# Summary of calculated volume per atom and density in crystals that contain strontium

For 13 crystals that contain strontium, the table gives the volume per atom and density. These are calculated values, obtained with PET-OMAD-S in UPET.

| crystal | structure | volume per atom (Å³) | density (g/cm³) |
|---|---|---|---|
| BaSrTi2O6 | P4mm | 12.24 | 5.65 |
| KSrHfBiO6 | F-43m | 14.05 | 7.21 |
| Sr5Br8Cl2 | P4/n | 29.79 | 4.27 |
| SrTa2Bi2O9 | I4/mmm | 13.33 | 9.00 |
| Sr2AsH | P4/mmm | 25.47 | 4.09 |
| SrTaO3 | cubic perovskite | 12.97 | 8.11 |
| SrMgCu2P2 | P-3m1 | 17.27 | 4.82 |
| BaSrTi2O6 | Pmm2 | 12.24 | 5.65 |
| Sr4ScNbSe8 | C2/m | 27.98 | 4.75 |
| Sr2SnS4 | Ama2 | 26.18 | 3.83 |
| SrCaCu4Si4 | Cmmm | 16.29 | 5.04 |
| SrBi2O6 | P-31m | 15.94 | 6.96 |
| Sr2IN | R-3m | 26.02 | 5.04 |

- On the whole, a larger volume per atom goes with a lower density, but not in every case.
- One exception is KSrHfBiO6, with a volume per atom of 14.05 Å³ and a density of 7.21 g/cm³, compared with BaSrTi2O6 (P4mm), with a volume per atom of 12.24 Å³ and a density of 5.65 g/cm³. Its volume per atom is larger, but its density is higher.
- The higher density of KSrHfBiO6 comes from the mass of its atoms. Their average is 61.02 u, against 41.67 u for BaSrTi2O6 (P4mm), which more than makes up for the larger volume per atom of KSrHfBiO6.
- Comparing SrTa2Bi2O9 with BaSrTi2O6 (Pmm2) gives a further exception. The volume per atom is larger for SrTa2Bi2O9 (13.33 Å³ against 12.24 Å³), but the density of SrTa2Bi2O9 is higher (9.00 g/cm³ against 5.65 g/cm³).
- Although the atoms of SrTa2Bi2O9 take up more room than those of BaSrTi2O6 (Pmm2), SrTa2Bi2O9 is denser. This is because its mean atomic mass is higher, 72.25 u compared with 41.67 u.
- The 6 crystals that contain oxygen have a mean volume per atom of 13.46 Å³, and the others one of 24.14 Å³.